The table lists mean nearest-neighbour distance and band gap for 9 crystals of space group P2_1/c that contain oxygen. All values were calculated with PBE+D3(BJ) in VASP.

| crystal | mean nearest-neighbour distance (Å) | band gap (eV) |
|---|---|---|
| Sb2O3 | 2.0043 | 2.508 |
| Sn5O6 | 2.0926 | 1.548 |
| GaH3O3 | 1.1302 | 4.056 |
| NaBH4O4 | 1.1692 | 5.135 |
| AlH3O3 | 1.1110 | 5.608 |
| InH3O3 | 1.1608 | 3.012 |
| SbAsO3 | 1.8576 | 3.222 |
| VOF3 | 1.7135 | 3.284 |
| SbOF | 2.0749 | 2.953 |

The mean nearest-neighbour distance ranges from 1.1110 Å for AlH3O3 to 2.0926 Å for Sn5O6. The mean nearest-neighbour distance and the band gap tend to move in opposite directions in this table. The tendency fails for VOF3 and InH3O3. The mean nearest-neighbour distance is 1.7135 Å for VOF3 and 1.1608 Å for InH3O3. The band gap is 3.284 eV for VOF3 and 3.012 eV for InH3O3, so that of VOF3 is larger. In the series AlH3O3 1.1110 Å, GaH3O3 1.1302 Å, InH3O3 1.1608 Å, one element moves down a group. The mean nearest-neighbour distance grows with every step. For NaBH4O4 the mean nearest-neighbour distance is 1.1692 Å, close to the 1.1608 Å of InH3O3. The band gap of NaBH4O4, 5.135 eV, differs clearly from the 3.012 eV of InH3O3.

The band gaps here come from PBE+D3(BJ). Such values are usually smaller than measured ones.